The table below holds transverse speed of sound and shear modulus for 7 crystals that contain tin. All values were calculated with PET-OMAD-S using UPET.

| crystal | transverse speed of sound (km/s) | shear modulus (GPa) |
|---|---|---|
| CuAg2Sn (Pmm2) | 1.813 | 32.8 |
| LiAlSn (half-Heusler) | 2.691 | 28.3 |
| Mg8Si3Sn (Pm-3m) | 3.783 | 35.6 |
| SiSnPbC (Pm) | 2.151 | 31.6 |
| Ti4PdPt3Si3Sn (R3m) | 2.715 | 64.2 |
| Cu5AuSn4Bi2 (Cm) | 1.735 | 29.6 |
| In3Au2Sn (R3m) | 1.100 | 12.2 |

Of all entries, Ti4PdPt3Si3Sn has the highest shear modulus and In3Au2Sn the lowest (64.2 GPa and 12.2 GPa). Where the shear modulus is higher, the transverse speed of sound is mostly higher too.

Counterexample: shear modulus of CuAg2Sn is higher than that of LiAlSn (32.8 GPa, 28.3 GPa), yet the transverse speed of sound of CuAg2Sn is lower (1.813 km/s, 2.691 km/s). 3 crystals contain silicon. Their mean shear modulus is 43.8 GPa, against 25.7 GPa for the rest.